Results for crystals of space group I-42m: density and effective electron mass

Using the unnamed code, HSE06 calculations were carried out for 11 crystals of space group I-42m. The table holds their calculated density and effective electron mass.

| crystal | density (g/cm³) | electron mass (mₑ) |
|---|---|---|
| CdAu2SiTe4 | 7.04 | 0.04 |
| Cu2HgGeTe4 | 6.57 | 0.05 |
| Cu2HgSiSe4 | 6.12 | 0.11 |
| CdAg2GeTe4 | 5.84 | 0.07 |
| Zn2GaAgTe4 | 5.68 | 0.11 |
| Ga4GeSb2Se | 5.28 | 0.04 |
| Al2CuAgTe4 | 5.24 | 0.15 |
| Cu2HgSiS4 | 5.15 | 0.21 |
| Ca2GaAgTe4 | 4.24 | 0.22 |
| ZnAl2SiAs4 | 4.16 | 0.34 |
| Ca2GaAgSe4 | 3.93 | 0.22 |

CdAu2SiTe4 had the highest density, at 7.04 g/cm³, and Ca2GaAgSe4 the lowest, at 3.93 g/cm³. In general, the density was lower where the effective electron mass was larger. Against this, Cu2HgSiSe4 had a larger effective electron mass than Ga4GeSb2Se (0.11 mₑ and 0.04 mₑ), while its density was higher (6.12 g/cm³ and 5.28 g/cm³).